Let's look at 12 crystals of space group P2/m. We use SIESTA 5.4.2 with LDA to calculate their effective electron mass and band gap, and the table sums them up. We take the crystal structures as relaxed beforehand with PBEsol, and compute everything here on top of them. One column is not a calculated result: the mean atomic mass, which we read off the formula.

```
crystal,mean atomic mass (u),electron mass (mₑ),band gap (eV)
Si3GeO8,23.74,0.524,3.64
ScIn3Cu4O8,48.22,0.487,0.68
AlIn3Cu4O8,47.10,0.474,0.59
ScAl5In2N8,32.60,0.472,2.05
GaIn3Cu4O8,49.77,0.435,0.42
Sc2AlInN4,35.97,0.404,0.83
Si2GeSnO8,31.29,0.322,2.22
Mg6SO5,21.49,0.308,1.76
YAl2InN4,39.21,0.299,1.25
YAl2GaN4,33.58,0.265,0.63
HfGe2SnO8,47.54,0.250,1.12
HfGeSn2O8,51.38,0.238,1.26
```

Of all these crystals, HfGeSn2O8 shows the smallest effective electron mass at 0.238 mₑ, while Si3GeO8 reaches 0.524 mₑ, the largest effective electron mass here. Knowing the effective electron mass of a crystal here tells us little about its mean atomic mass. For AlIn3Cu4O8 we find an effective electron mass of 0.474 mₑ and a mean atomic mass of 47.10 u. For ScAl5In2N8 the effective electron mass is about the same, 0.472 mₑ, but the mean atomic mass is clearly different, 32.60 u. The 3 crystals that contain tin have a mean effective electron mass of 0.270 mₑ, and the others have one of 0.408 mₑ.